**Calculated minimum direct gap, shear modulus and volume per atom of crystals of two elements**

The data set covers 16 crystals of two elements. For each of them the table gives the minimum direct gap, shear modulus and volume per atom, calculated with PBE in Quantum ESPRESSO.

| crystal | minimum direct gap (eV) | shear modulus (GPa) | volume per atom (Å³) |
|---|---|---|---|
| BeTe (wurtzite) | 2.72 | 40.47 | 22.7 |
| KCl (rock salt) | 5.08 | 9.46 | 32.1 |
| ZnSe (zinc blende) | 1.14 | 27.21 | 23.6 |
| La2O3 (P-3m1) | 3.99 | 37.17 | 16.7 |
| MgS (zinc blende) | 3.36 | 19.77 | 23.1 |
| BaBr2 (fluorite) | 4.75 | 9.12 | 39.2 |
| Cs2S (antifluorite) | 2.52 | 5.65 | 46.1 |
| MgTe (NiAs type) | 1.77 | 20.82 | 26.7 |
| KF (rock salt) | 6.00 | 16.95 | 19.7 |
| NaF (rock salt) | 6.02 | 29.35 | 13.1 |
| NaCl (rock salt) | 4.98 | 14.18 | 23.2 |
| K2S (antifluorite) | 2.53 | 9.84 | 34.3 |
| Na2S (antifluorite) | 2.45 | 17.93 | 23.6 |
| SiO2 (I4_1/amd) | 6.48 | 150.34 | 8.8 |
| LiH (P6_3/mmc) | 3.08 | 21.00 | 9.3 |
| SnO2 (Fd-3m) | 1.41 | 13.93 | 29.7 |

As a rule, the volume per atom is smaller where the shear modulus is higher, though not in every case. ZnSe has a higher shear modulus than KF (27.21 GPa against 16.95 GPa), yet its volume per atom is larger (23.6 Å³ against 19.7 Å³).